VASP 6.6.1 calculations at the optPBE-vdW level gave the change in volume per atom, maximum gap near the Fermi level and distance to the site's neighbours of 6 point defects in crystals that contain copper shown in the table.

| crystal | crystal structure | defect | change in volume (%) | max. gap near the Fermi level (eV) | mean distance to neighbours (Å) |
|---|---|---|---|---|---|
| MgCu2SiS4 | Pmn2_1 | B-doped, cell of 32 atoms | -2.3 | 1.86 | 1.9633 |
| CuIrGeS4 | Imma | Si-doped, cell of 28 atoms | -1.2 | 0.66 | 2.3653 |
| Mg2GaCuSe4 | I-42m | As-doped, cell of 40 atoms | 0.3 | 0.77 | 2.5096 |
| CuBS2 | I-42d | Zn-doped, cell of 40 atoms | 0.5 | 1.75 | 2.3451 |
| HfCu2Te3 | C2/m | Ag-doped, cell of 24 atoms | 1.5 | 0.27 | 2.8897 |
| Cu2ZnSnSe4 | I-42m | Ga-doped, cell of 40 atoms | 1.9 | 0.30 | 2.4957 |

Of all crystals in the table, Ag-doped HfCu2Te3 has the largest distance to the site's neighbours, at 2.8897 Å. B-doped MgCu2SiS4 has the smallest, at 1.9633 Å. For most crystals in the table, a larger distance to the site's neighbours corresponds to a smaller maximum gap near the Fermi level.

The trend is broken by As-doped Mg2GaCuSe4 and Si-doped CuIrGeS4. With 2.5096 Å, As-doped Mg2GaCuSe4 has a larger distance to the site's neighbours than Si-doped CuIrGeS4 with 2.3653 Å, but the maximum gap near the Fermi level of As-doped Mg2GaCuSe4 (0.77 eV) is larger than that of Si-doped CuIrGeS4 (0.66 eV). Although Si-doped CuIrGeS4 and Zn-doped CuBS2 are close in distance to the site's neighbours, at 2.3653 Å and 2.3451 Å, their maximum gap near the Fermi level values of 0.66 eV and 1.75 eV are clearly different. Of the crystals in the table, 3 contain sulfur. Their mean distance to the site's neighbours is 2.2246 Å, while that of the others is 2.6317 Å.